Calculations with PET-OMAD-S in UPET were carried out for 10 crystals of four elements. The resulting density and minimum optical phonon frequency are summarized in the table.

| crystal | structure | density (g/cm³) | min. optical phonon at Γ (cm⁻¹) |
|---|---|---|---|
| Al2InAsN2 | Imm2 | 4.94 | 96.8 |
| Be5CdTe3S3 | P3m1 | 4.52 | 27.8 |
| SrZnCuGe2 | I-4m2 | 6.42 | 30.6 |
| TaWMo2Si8 | I-4m2 | 7.96 | 136.8 |
| MgHf2CdO6 | Pmn2_1 | 8.36 | −88.2 |
| SrGaSiH | P3m1 | 4.29 | 129.2 |
| Ca2Si2As3Br3 | Cm | 3.72 | −35.1 |
| CaHfCd2Sn4 | P4/mmm | 8.26 | 66.3 |
| Nb3VSiC3 | P3m1 | 6.96 | 64.5 |
| Li4CdPdPb2 | R3m | 7.52 | 35.6 |

Values of the minimum optical phonon frequency range from −88.2 cm⁻¹ for MgHf2CdO6 to 136.8 cm⁻¹ for TaWMo2Si8. Within this set, the density cannot be inferred from the minimum optical phonon frequency, as no clear trend connects the two.

In the table, negative phonon frequencies denote imaginary frequencies, which indicate that the structure is not stable in this form.